Table of mean nearest-neighbour distance and surface energy for films with (11-20) faces

Using Quantum ESPRESSO, the mean nearest-neighbour distance and surface energy of the 17 films with (11-20) faces collected in this table were computed with PBEsol.

| crystal | crystal structure | film | mean nearest-neighbour distance (Å) | surface energy (J/m²) |
|---|---|---|---|---|
| YTeF(11-20) | R-3m | 8.2 Å | 2.555 | 0.45 |
| In2SbP(11-20) | R-3m | 7.9 Å | 2.716 | 0.59 |
| Li5In4(11-20) | P-3m1 | 7.1 Å | 2.847 | 0.69 |
| BaPt(11-20) | NiAs type | 10.0 Å | 2.863 | 0.70 |
| CaAlInO4(11-20) | R3m | 6.8 Å | 1.962 | 0.72 |
| SiGePbC(11-20) | P3m1 | 7.6 Å | 2.066 | 0.81 |
| Cd2NF(11-20) | R-3m | 3.5 Å | 2.205 | 0.88 |
| CaSi2(11-20) | R-3m | 5.8 Å | 2.546 | 0.90 |
| NiGe(11-20) | R-3m | 8.4 Å | 2.392 | 0.97 |
| LiCoSeO(11-20) | R3m | 4.7 Å | 1.962 | 0.99 |
| AlInCu2O4(11-20) | P-3m1 | 4.6 Å | 1.850 | 1.04 |
| GaBiO3(11-20) | R3c | 11.0 Å | 1.954 | 1.04 |
| LiTaO3(11-20) | R3c | 5.1 Å | 1.856 | 1.13 |
| ZrSiC2(11-20) | P6_3mc | 4.9 Å | 1.912 | 1.62 |
| FePd(11-20) | R-3m | 4.0 Å | 2.501 | 2.06 |
| TiSiC2(11-20) | P6_3mc | 6.4 Å | 1.867 | 2.17 |
| HfNbC2(11-20) | P-6m2 | 6.4 Å | 2.131 | 3.66 |

In most cases, a higher surface energy goes together with a smaller mean nearest-neighbour distance. An exception is FePd(11-20): its surface energy (2.06 J/m²) is higher than that of CaAlInO4(11-20) (0.72 J/m²), yet its mean nearest-neighbour distance, 2.501 Å, is larger than that of CaAlInO4(11-20) (1.962 Å). Of all entries, AlInCu2O4(11-20) has the smallest mean nearest-neighbour distance at 1.850 Å, whereas BaPt(11-20) reaches 2.863 Å, the largest mean nearest-neighbour distance listed.